Calculated change in volume per atom and distance to the site's neighbours of point defects in crystals that contain aluminium

For 10 point defects in crystals that contain aluminium, the change in volume per atom and distance to the site's neighbours were calculated with PBE, using VASP 6.6.1, and the results are collected in the following table.

| crystal | crystal structure | defect | change in volume (%) | mean distance to neighbours (Å) |
|---|---|---|---|---|
| Al5Cu3 | Pmm2 | 20% Ga | 0.63 | 2.75 |
| AlAgSe2 | I-42d | Sn-doped, cell of 32 atoms | 2.62 | 2.72 |
| Al4GaSb5 | R3m | Zn-doped, cell of 40 atoms | -0.27 | 2.66 |
| AlBAs2 | R3m | Ge-doped, cell of 28 atoms | 4.17 | 2.57 |
| AlIn2P3 | P3m1 | 12.5% Hg | -0.37 | 2.56 |
| AlGaSbAs | P3m1 | 11.1% Si | -0.44 | 2.45 |
| AlGaBAs3 | P3m1 | Zn-doped, cell of 36 atoms | -0.58 | 2.40 |
| Al3Ga2N5 | R-3m | 16.7% Mg | 0.38 | 2.17 |
| HfAlN2F | P-6m2 | 16.7% Zn | 1.33 | 2.11 |
| AlGa5P2N4 | Cm | 25% C | 0.44 | 2.04 |

In these data, knowledge of the distance to the site's neighbours gives little indication of the change in volume per atom.